We calculate the mean nearest-neighbour distance, Fermi velocity and formation energy of 7 crystals of two elements with LDA, running Quantum ESPRESSO, and collect the results in this table. The formula alone fixes the mean atomic mass, so this column is not a calculated result.

```
crystal,structure,mean atomic mass (u),mean nearest-neighbour distance (Å),mean Fermi velocity (×10⁵ m/s),formation energy (eV/atom)
PtW,P4/nmm,189.46,2.696,5.859,-0.222
NbW3,P4/mmm,161.11,2.735,8.060,-0.067
AlW,Cmme,105.41,2.651,5.004,0.087
RuMo,P-3m1,98.51,2.639,4.525,0.117
NbS,WC type,62.48,2.486,5.945,-1.217
NbS,I4_1md,62.48,2.477,4.764,-1.229
FeS,P4/nmm,43.95,2.125,3.240,-0.752
```

A higher Fermi velocity generally goes with a larger mean nearest-neighbour distance in this table. NbS (WC type) and AlW run against this tendency: NbS (WC type) has the higher Fermi velocity (5.945 ×10⁵ m/s against 5.004 ×10⁵ m/s), yet its mean nearest-neighbour distance is smaller (2.486 Å against 2.651 Å). Averaged over the 3 crystals that contain tungsten, the Fermi velocity comes to 6.308 ×10⁵ m/s. The other crystals give a mean of 4.619 ×10⁵ m/s. FeS shows the lowest Fermi velocity (3.240 ×10⁵ m/s), while NbW3 shows the highest (8.060 ×10⁵ m/s).